Here are 17 crystals that contain platinum. The columns show minimum optical phonon frequency, maximum zone-centre phonon frequency without LO shift and effective electron mass. These are calculated values. The method is PBEsol, and the program is VASP 6.6.1.

```
crystal	min. optical phonon at Γ (cm⁻¹)	max. phonon at Γ, no LO shift (cm⁻¹)	electron mass (mₑ)
TiPtGe (half-Heusler)	198	248	0.537
NbInPt (half-Heusler)	181	189	0.123
HfPtGe (half-Heusler)	173	184	1.001
ScPtSb (half-Heusler)	158	229	1.136
Sr2PtSO6 (C2/m)	106	739	0.789
Ti4PdPt3Ge4 (P-43m)	105	290	0.542
Hf4PdPt3Ge4 (P-43m)	97	213	0.838
Hf2NiPtGe2 (R3m)	87	246	0.800
NaPt2S3 (R-3m)	66	356	0.405
Rb2PtCl4 (P4/mmm)	63	332	0.951
K2PtI3Br (Amm2)	32	211	0.548
HgPtS2 (P3m1)	19	332	0.289
PtPb4O6 (R-3c)	-44	530	0.391
PtGeF6 (R-3m)	-49	580	1.078
HgPtF6 (R-3m)	-60	592	1.055
Ag2PtCl6 (Fm-3m)	-136	379	0.484
Ca2NiPtO6 (P-3m1)	-158	682	1.104
```

Among these crystals, ScPtSb has the largest effective electron mass. NbInPt has the smallest one. Compare the effective electron mass with the minimum optical phonon frequency. No clear pattern appears. This table has a convention worth knowing. Imaginary frequencies appear as negative values. When one shows up, the structure is not stable in this form.